Data memo: electron affinity, ionisation energy and band gap of films that contain cadmium

Calculations with LDA in Quantum ESPRESSO gave the electron affinity, ionisation energy and band gap shown below for 6 films that contain cadmium. Before these calculations, all structures had been relaxed with r2SCAN.

```
crystal         crystal structure    film  electron affinity (eV)  ionisation energy (eV)  band gap (eV)
Cd2TeSe(11-20)               P3m1   8.9 Å                     4.4                   5.777          1.350
HgCdTe2(11-20)               P3m1   6.9 Å                     4.2                   5.513          1.281
Cd2TeS(11-20)                 R3m   8.7 Å                     4.5                   5.741          1.263
CdSe(110)             zinc blende  11.0 Å                     4.8                   5.853          1.046
CdHgS2(11-20)                 R3m   8.3 Å                     5.0                   5.997          1.012
ZnCdO2(11-20)                 R3m   6.9 Å                     5.2                   6.052          0.840
```

ZnCdO2(11-20) has the highest ionisation energy in the table, 6.052 eV, and HgCdTe2(11-20) the lowest, 5.513 eV. The ionisation energy and the electron affinity tend to rise together. Where the ionisation energy is higher, the electron affinity is mostly larger. One exception is Cd2TeSe(11-20) against Cd2TeS(11-20): Cd2TeSe(11-20) has the higher ionisation energy (5.777 eV against 5.741 eV), yet its electron affinity is smaller (4.4 eV against 4.5 eV). Averaged over the 3 crystals that contain tellurium, the ionisation energy is 5.677 eV. Over the remaining crystals it is 5.967 eV.